For 8 point defects in crystals that contain indium, the table gives the maximum gap near the Fermi level and maximum shift of a host atom as calculated with PBEsol in VASP 6.6.1.

| crystal | crystal structure | defect | max. gap near the Fermi level (eV) | max. shift of a host atom (Å) |
|---|---|---|---|---|
| Li2AlInS4 | I-4 | In-on-Al antisite, cell of 32 atoms | 2.69 | 0.190 |
| In2SiGeO7 | Cm | H interstitial, cell of 34 atoms | 2.38 | 0.890 |
| In2SeS | – | S-on-Se antisite, sheet, cell of 36 atoms | 1.72 | 0.030 |
| Al3Ga2InN6 | P3m1 | Ga-on-Al antisite (site 3 of 3), cell of 36 atoms | 1.19 | 0.051 |
| Al2InSb3 | P3m1 | Al vacancy (site 2 of 2), cell of 23 atoms | 0.54 | 0.385 |
| AlGa2InP4 | R3m | Al interstitial, cell of 33 atoms | 0.39 | 2.505 |
| Al2GaIn3N6 | P31m | In vacancy, cell of 35 atoms | 0.39 | 0.229 |
| Ga3InP4 | R3m | Ga-on-P antisite (site 3 of 4), cell of 32 atoms | 0.35 | 0.086 |

In this table, maximum gap near the Fermi level and maximum shift of a host atom show no clear relation. Crystals that contain gallium (4 in the table) average 0.58 eV in maximum gap near the Fermi level, the rest 1.83 eV.